### Calculated maximum shift of a host atom and outward shift of the neighbours of point defects in crystals that contain tellurium

This table collects the maximum shift of a host atom and outward shift of the neighbours of 15 point defects in crystals that contain tellurium. Each value was calculated in GPAW with PBE+D3(BJ).

\begin{tabular}{lrrrr}
\hline
crystal & crystal structure & defect & max. shift of a host atom (Å) & mean outward shift of neighbours (Å) \\
\hline
HfGeTe4 & Cmc2\_1 & Te vacancy (site 2 of 4), cell of 35 atoms & 2.00 & -0.6 \\
GaTe & P6\_3/mmc & Ga vacancy, cell of 31 atoms & 1.23 & -0.5 \\
Ga2TeSe & P3m1 & Ga-on-Te antisite (site 2 of 2), cell of 32 atoms & 0.30 & -0.3 \\
GaInTeSe & P3m1 & Te vacancy (next to 3 Ga), cell of 31 atoms & 0.25 & -0.2 \\
Ga4TeSeS2 & P3m1 & Ga-on-Te antisite, cell of 32 atoms & 0.31 & -0.2 \\
Te & P3\_121 & Te vacancy, cell of 26 atoms & 0.23 & -0.2 \\
TaNbTe2S2 & P-6m2 & Te vacancy, cell of 23 atoms & 0.24 & -0.2 \\
Bi5SbTe6 & P3m1 & Te vacancy (site 6 of 6), cell of 35 atoms & 0.31 & -0.2 \\
Ga8Te4Se3S & P3m1 & S-on-Te antisite (site 3 of 4), cell of 48 atoms & 0.14 & -0.1 \\
WMo3Te2Se3S3 & Pm & S-on-Se antisite (site 3 of 3), cell of 24 atoms & 0.04 & 0.0 \\
W2Mo2TeSe7 & P3m1 & Mo vacancy (next to 6 Se), cell of 35 atoms & 0.06 & 0.0 \\
TaMoTeS3 & P3m1 & Ta vacancy, cell of 23 atoms & 0.08 & 0.0 \\
Hf4TeSe7 & Pm & Se vacancy (site 6 of 7), cell of 23 atoms & 0.06 & 0.1 \\
Nb2TeSe3 & P3m1 & Te-on-Se antisite (site 1 of 3), +1\% biaxial strain in the (0001) plane, cell of 24 atoms & 0.13 & 0.1 \\
HfTeS & P3m1 & S vacancy, cell of 26 atoms & 0.29 & 0.3 \\
\hline
\end{tabular}

The outward shift of the neighbours and the maximum shift of a host atom tend to move in opposite directions: where the outward shift of the neighbours is larger, the maximum shift of a host atom is mostly smaller. The comparison of the S vacancy in HfTeS with the S-on-Te antisite in Ga8Te4Se3S departs from the trend: the outward shift of the neighbours is 0.3 Å for the S vacancy in HfTeS and -0.1 Å for the S-on-Te antisite in Ga8Te4Se3S, but the maximum shift of a host atom is 0.29 Å and 0.14 Å, so the S vacancy in HfTeS has the larger value.